For 11 films that contain gallium, the density of states near the Fermi level and work function come from calculations with HSE06 in the unnamed plane-wave code. The table collects them. All structures come from an earlier relaxation with r2SCAN.

```
crystal          crystal structure    film  DOS within 0.2 eV of the Fermi level (states/eV per atom)  work function (eV)
GaNi7P2(100)                I4/mmm   3.6 Å                                                      0.348                 4.9
Al4GaCo5(110)               P4/mmm   8.0 Å                                                      0.311                 4.7
AlGa8Ni6(10-11)                R-3  11.1 Å                                                      0.320                 4.5
ZnGaCuIr(100)                I-4m2   7.6 Å                                                      0.291                 4.4
GaFe3(311)              Cu3Au type   6.5 Å                                                      0.306                 4.2
HfGaNi(10-10)                P-62m  11.8 Å                                                      0.383                 4.1
MgGa3Ni4(10-10)               R-3m   5.9 Å                                                      0.374                 4.0
Sc4GaPt3(11-20)               R-3m   9.3 Å                                                      0.523                 3.7
YGaPt2(10-10)             P6_3/mmc  11.3 Å                                                      0.380                 3.7
La2GaIn(110)                P4/mmm   8.0 Å                                                      0.898                 3.4
Ti2GaC(11-20)             P6_3/mmc   7.6 Å                                                      0.490                 3.0
```

At the top of the range in density of states near the Fermi level is La2GaIn(110), with 0.898 states/eV per atom. At the bottom is ZnGaCuIr(100), with 0.291 states/eV per atom. Crystals with a higher density of states near the Fermi level mostly have a smaller work function. Compare GaNi7P2(100) with ZnGaCuIr(100). The density of states near the Fermi level is 0.348 states/eV per atom for GaNi7P2(100) and 0.291 states/eV per atom for ZnGaCuIr(100). The work function is 4.9 eV for GaNi7P2(100) and 4.4 eV for ZnGaCuIr(100), so it is larger for the crystal with the higher density of states near the Fermi level.